We compute the lattice parameter a and density of 6 crystals of space group Fd-3m that contain tellurium with PBEsol, using GPAW 26.7.0, and collect the results in the table.

| crystal | a (Å) | density (g/cm³) |
|---|---|---|
| In3Te4 | 12.3105 | 6.09 |
| Al3Te4 | 11.5534 | 5.09 |
| Ga3Te4 | 11.6331 | 6.07 |
| SnTe2 | 11.3169 | 6.85 |
| KTe2O6 | 10.3601 | 4.66 |
| LiTe2O6 | 10.3230 | 4.32 |

A larger lattice parameter a tends to go with a higher density in this set. Ga3Te4 and SnTe2 run against this tendency: Ga3Te4 has the larger lattice parameter a of the two (11.6331 Å against 11.3169 Å), yet its density, 6.07 g/cm³, is lower than that of SnTe2, 6.85 g/cm³.